Listed are 11 crystals of four elements together with their volume per atom, density and minimum direct gap. The numbers come from calculations with MS1, run in VASP. The mean atomic mass column is derived from the formula and is not a computed property.

```
crystal	structure	mean atomic mass (u)	volume per atom (Å³)	density (g/cm³)	minimum direct gap (eV)
Li2CdSiTe4	I-42m	83.10	30.6	4.51	1.72
CdCu2SiTe4	I-42m	97.25	27.6	5.85	0.70
Zr2HfGeS8	C222	57.50	24.5	3.90	1.02
Al6SbAs3P2	P3m1	47.53	23.3	3.38	1.05
Ga2Cu2Se3S	C2	66.94	21.1	5.27	0.54
ZrWMoO8	Cm	45.36	17.0	4.43	3.19
BaSrSb2O6	Cm	56.45	15.0	6.24	1.78
YSc3InN5	R3m	40.86	12.4	5.46	1.76
AlGa2Ag3O6	C2/m	48.84	11.8	6.88	1.20
Sc3GaInN5	R3m	38.94	11.4	5.68	2.20
Sc3AlInN5	R3m	34.67	11.2	5.16	2.12
```

Crystals with a larger minimum direct gap tend to have a lower mean atomic mass, though the trend has exceptions. The trend does not hold for Li2CdSiTe4 compared with Zr2HfGeS8. Although Li2CdSiTe4 has the larger minimum direct gap, 1.72 eV against 1.02 eV, its mean atomic mass of 83.10 u is higher than the 57.50 u of Zr2HfGeS8. At 3.19 eV, ZrWMoO8 tops the table in minimum direct gap, while Ga2Cu2Se3S sits at the bottom with 0.54 eV. If you separate out the 3 crystals that contain oxygen, their mean minimum direct gap comes to 2.06 eV. The remaining crystals have a mean of 1.39 eV.